Below are the surface energy and work function of 12 films with (100) faces. All values were calculated with PBE, using Quantum ESPRESSO 7.5.

| crystal | crystal structure | film | surface energy (J/m²) | work function (eV) |
|---|---|---|---|---|
| PdSe2(100) | Pbca | 15.8 Å | 0.24 | 4.910 |
| InCu3O2(100) | P2 | 9.1 Å | 0.40 | 3.949 |
| NbW2Si6(100) | C2/m | 8.0 Å | 2.17 | 4.337 |
| SnBi(100) | I-4m2 | 15.5 Å | 0.25 | 4.064 |
| TiIrO4(100) | I-4m2 | 7.7 Å | 0.60 | 5.818 |
| TiNbO4(100) | I-4m2 | 7.9 Å | 0.55 | 3.800 |
| Nb3Ga2(100) | P4/mbm | 10.4 Å | 2.47 | 4.216 |
| PtIrO4(100) | P-42_1m | 9.1 Å | 1.39 | 6.640 |
| NiRuGe2(100) | P2_1 | 14.3 Å | 1.42 | 4.407 |
| TiSi2(100) | Fddd | 3.6 Å | 1.91 | 3.924 |
| LaPd2Ge2(100) | I4/mmm | 4.4 Å | 1.08 | 3.996 |
| SrPd2As2(100) | I4/mmm | 8.9 Å | 0.71 | 3.943 |

The surface energy does not follow the work function in any evident way in this table.